Computed volume per atom and density for crystals of space group P3m1

Using r2SCAN in VASP, we calculated the volume per atom and density of 9 crystals of space group P3m1, and the results are listed below. These results do not show which of the crystals can be made, and some of them have only ever existed on paper.

| crystal | volume per atom (Å³) | density (g/cm³) |
|---|---|---|
| Ti3V3Al2C4 | 11.7 | 4.7 |
| CoNi2W2Si4 | 13.9 | 8.7 |
| GePb5C4 | 21.1 | 9.1 |
| Al2Ga3InAs6 | 23.7 | 4.8 |
| Al5GaP6 | 20.4 | 2.6 |
| Ga6As5P | 22.3 | 5.1 |
| Al2B6AsP7 | 13.8 | 3.1 |
| Cs3SbAsI9 | 45.5 | 4.5 |
| AlInAsN | 18.8 | 5.1 |

The table spans density values from 2.6 g/cm³ for Al5GaP6 up to 9.1 g/cm³ for GePb5C4. Knowing the density of a crystal in this set tells you little about its volume per atom.

To get density, divide the mean atomic mass (in u) by the volume per atom (in Å³), then multiply by 1.6605 for g/cm³. The 5 crystals that contain aluminium have a mean density of 4.1 g/cm³. The rest average 6.8 g/cm³.